# Data on longitudinal speed of sound and mean nearest-neighbour distance for crystals of space group Im-3m

We report the calculated longitudinal speed of sound and mean nearest-neighbour distance of 14 crystals of space group Im-3m. All values come from PBEsol runs in VASP.

```
crystal,longitudinal speed of sound (km/s),mean nearest-neighbour distance (Å)
CsK3Au4,2.1,3.4337
Cs4I3Cl,2.3,3.8377
Rb4Br3Cl,2.8,3.4928
In4Pt,3.6,2.7189
Y3ScAg4,4.1,3.0613
Ta7Ag,4.2,2.8287
AlGa3Ir4,4.7,2.6100
Mg4AuRh3,4.9,2.6973
Sc3AlIr4,5.1,2.7182
Nb7Au,5.4,2.8195
Ca12SiSn3O4,6.0,2.5707
Al3InNi4,6.0,2.5400
Al4Rh3Ir,6.1,2.5783
Sc4Al3Ru,6.6,2.8607
```

Cs4I3Cl has the largest mean nearest-neighbour distance in the table at 3.8377 Å, while Al3InNi4 has the smallest at 2.5400 Å. A higher longitudinal speed of sound mostly goes with a smaller mean nearest-neighbour distance. Sc4Al3Ru departs from this trend: its longitudinal speed of sound of 6.6 km/s exceeds the 4.7 km/s of AlGa3Ir4, yet its mean nearest-neighbour distance of 2.8607 Å is larger than the 2.6100 Å of AlGa3Ir4.